We look at 7 crystals of space group I4mm in this table. The Debye temperature, refractive index, effective electron mass and shear modulus were calculated with PBEsol, using VASP.

```
crystal      elastic Debye temperature (K)  long-wavelength refractive index  electron mass (mₑ)  shear modulus (GPa)
Cs2TeICl5                            127.8                               1.9                0.54                  5.9
Cs2TeBrCl5                           135.0                               1.9                0.57                  6.3
Cs2TeBr5Cl                           121.8                               2.0                0.43                  6.3
K4Mg4SbP3                            305.6                               2.6                0.19                 18.7
K4Li4SeS3                            334.5                               2.0                0.32                 18.3
K4Li4Se3S                            289.0                               2.0                0.28                 16.9
Cs2AgBiI5Br                          124.4                               2.7                0.21                  8.7
```

In most cases a larger effective electron mass goes with a lower refractive index. Take Cs2AgBiI5Br and K4Mg4SbP3. The effective electron mass of Cs2AgBiI5Br is larger, 0.21 mₑ against 0.19 mₑ. But its refractive index is higher, 2.7 against 2.6. The effective electron mass spans a range from 0.19 mₑ for K4Mg4SbP3 to 0.57 mₑ for Cs2TeBrCl5. The 3 crystals that contain tellurium have a mean effective electron mass of 0.51 mₑ. For the others the mean is 0.25 mₑ. Some of these crystals exist only on paper. Calculations of this kind cannot show which of them can be made.